# A survey of Poisson's ratio and bulk modulus in crystals of space group Imm2 that contain tin

Here we compare 9 crystals of space group Imm2 that contain tin in terms of their Poisson's ratio and bulk modulus. The values were computed with GFN1-xTB, using tblite.

| crystal | Poisson's ratio | bulk modulus (GPa) |
|---|---|---|
| SiGeSn2 | 0.3495 | 65.1 |
| SiGe2Sn3 | 0.3587 | 65.3 |
| Ge7Sn3 | 0.3059 | 66.0 |
| Ge9Sn | 0.3024 | 69.2 |
| SiGe7Sn2 | 0.3037 | 69.7 |
| Si3Ge2Sn | 0.3145 | 74.8 |
| Si2Ge3Sn | 0.3043 | 74.8 |
| Si5Sn | 0.2966 | 84.3 |
| Si4SnC5 | 0.2422 | 194.6 |

Crystals with a higher Poisson's ratio mostly show a lower bulk modulus, even if a few do not follow this pattern. A counterexample is provided by Si3Ge2Sn and Ge9Sn. With a Poisson's ratio of 0.3145, Si3Ge2Sn lies above Ge9Sn at 0.3024, but its bulk modulus, at 74.8 GPa, is higher than the 69.2 GPa found for Ge9Sn. The Poisson's ratio is highest for SiGe2Sn3 (0.3587) and lowest for Si4SnC5 (0.2422).